## Mean nearest-neighbour distance, band gap and formation energy for crystals of space group C2 that contain germanium: calculated values

For 6 crystals of space group C2 that contain germanium, we calculated mean nearest-neighbour distance, band gap and formation energy with LDA as implemented in GPAW, and the results are collected below. The mean atomic mass in the table is not a calculated result: it follows directly from the chemical formula. Measured band gaps are usually larger than those from LDA.

```
crystal	mean nearest-neighbour distance (Å)	band gap (eV)	formation energy (eV/atom)	mean atomic mass (u)
Si2GeO6	1.6384	4.660	-2.64	24.98
Si8Ge2SnC	2.2029	0.000	0.18	41.72
MgBe3Ge4P8	2.2062	0.797	-0.26	36.85
Mg3BeGe4P8	2.3080	0.935	-0.26	38.76
HfTiSi3Ge	2.5794	0.000	-0.57	63.87
ZrTiSi3Ge	2.5903	0.000	-0.60	49.33
```

There is a clear tendency in the table for a larger mean nearest-neighbour distance to come with a higher mean atomic mass. The tendency does not hold for MgBe3Ge4P8 compared with Si8Ge2SnC. Although the mean nearest-neighbour distance of MgBe3Ge4P8 is larger, at 2.2062 Å against 2.2029 Å, its mean atomic mass of 36.85 u is lower than the 41.72 u of Si8Ge2SnC.